**The density, volume per atom and formation energy of crystals that contain zirconium**

Calculations with PBEsol in GPAW give the density, volume per atom and formation energy of 9 crystals that contain zirconium, collected in the table.

```
crystal            density (g/cm³)  volume per atom (Å³)  formation energy (eV/atom)
Zr3Ge4Sn (P-43m)             4.991                28.403                       0.339
Zr3CN2 (P6_322)              7.205                12.050                      −1.529
Ca2ZrHfO6 (Fm-3m)            5.423                13.651                      −3.225
ZrTa2Ge3 (P-3m1)            10.146                18.304                      −0.245
ZrHfMo4N6 (P-3m1)            9.823                10.390                      −0.880
ZrTiTa2Si4 (Pmm2)            8.129                15.660                      −0.456
ZrH4 (Cmcm)                  3.284                 9.633                      −0.208
ZrW3Si4 (Pmm2)              10.226                15.327                      −0.191
ZrHfTi2Si8 (Cm)              5.413                15.085                      −0.678
```

At the extremes of density lie ZrW3Si4, with 10.226 g/cm³, and ZrH4, with 3.284 g/cm³. Across these crystals, the density does not follow the volume per atom in any evident way. Dividing the mean atomic mass (in u) by the volume per atom (in Å³) and multiplying by 1.6605 yields the density in g/cm³.

These results say nothing about the synthesis of the crystals, and several of them exist only as computed structures.